What follows is a table of 11 point defects in crystals that contain selenium. The distance to the site's neighbours and change in volume per atom given for each were calculated in VASP 6.6.1 with PBE+D3(BJ).

```
crystal      crystal structure                                                                 defect  mean distance to neighbours (Å)  change in volume (%)
Pt3Se4S2                 P-3m1                                              I-doped, cell of 36 atoms                            2.694                  2.24
GaInSe2                   P3m1                                                                 25% Ge                            2.527                  1.42
TiMoSe2S2                P-6m2                                             Cl-doped, cell of 24 atoms                            2.528                  1.12
NbWSe2S2                  P3m1                                             As-doped, cell of 24 atoms                            2.575                  0.32
SnSeS                   P6_3mc  As-doped, +0.75% biaxial strain in the (0001) plane, cell of 24 atoms                            2.756                  0.24
ZrSe2                CdI2 type                                                               5.56% Sb                            2.917                 -0.56
InSb3Te3Se3                R3m                                                               16.7% Sn                            2.933                 -0.73
Sb2Te2Se                   R3m                                             Mg-doped, cell of 35 atoms                            2.882                 -0.99
MoSeS                      R3m                                                                 25% Cl                            2.495                 -1.43
TaWTe2Se2                 P3m1                                             As-doped, cell of 24 atoms                            2.610                 -1.48
HfSeS                     P3m1                         25% Ga, +1% biaxial strain in the (0001) plane                            2.584                 -1.66
```

One looks in vain here for a clear link between the distance to the site's neighbours and the change in volume per atom. It is useful to split the table. The 3 crystals that contain tellurium average 2.808 Å in distance to the site's neighbours, while the others average 2.635 Å. The largest distance to the site's neighbours in the table belongs to InSb3Te3Se3 with 16.7% Sn (2.933 Å), the smallest to MoSeS with 25% Cl (2.495 Å).